**Crystals that contain carbon, calculated densities of states near the Fermi level**

For 18 crystals that contain carbon, the table gives the densities of states near the Fermi level, as calculated with LDA in Quantum ESPRESSO. All structures were first relaxed with rev-vdW-DF2. No calculation is needed for the mean atomic mass, which follows from the formula.

| crystal | DOS within 0.2 eV of the Fermi level (states/eV per atom) | mean atomic mass (u) |
|---|---|---|
| Si3Ge2SnC2 (P3m1) | 0.19 | 47 |
| Tl2PbC2 (P-3m1) | 0.70 | 128 |
| Si4GeC3 (Pmm2) | 0.11 | 28 |
| Si2SnC (R3m) | 0.29 | 47 |
| Sn2C3 (R3m) | 0.15 | 55 |
| In4GeC2 (R3m) | 0.32 | 79 |
| Si2GeC2 (R3m) | 0.23 | 31 |
| Si4GeC3 (P3m1) | 0.21 | 28 |
| GePb2C (P-6m2) | 0.84 | 125 |
| Si3C2 (Imm2) | 0.14 | 22 |
| Tl2HgC2 (P-3m1) | 0.54 | 127 |
| Si3Sn2C5 (R3m) | 0.14 | 38 |
| GePb4C3 (R3m) | 0.22 | 117 |
| Hf2Si3C5 (R3m) | 0.27 | 50 |
| Si4GeC5 (R3m) | 0.17 | 25 |
| Al4GeC2 (R3m) | 0.26 | 29 |
| Si3GeSn2C4 (R3m) | 0.18 | 44 |
| SnC (rock salt) | 0.44 | 65 |

Density of states near the Fermi level and mean atomic mass mostly rise together: a higher density of states near the Fermi level usually means a higher mean atomic mass. Counterexample: Al4GeC2 and Sn2C3. Density of states near the Fermi level: 0.26 states/eV per atom and 0.15 states/eV per atom. Mean atomic mass: 29 u and 55 u. So Al4GeC2 has the higher density of states near the Fermi level and yet the lower mean atomic mass. Average density of states near the Fermi level of the 3 crystals that contain lead: 0.59 states/eV per atom. Of the others: 0.24 states/eV per atom. Range of the density of states near the Fermi level: from 0.11 states/eV per atom for Si4GeC3 (Pmm2) to 0.84 states/eV per atom for GePb2C.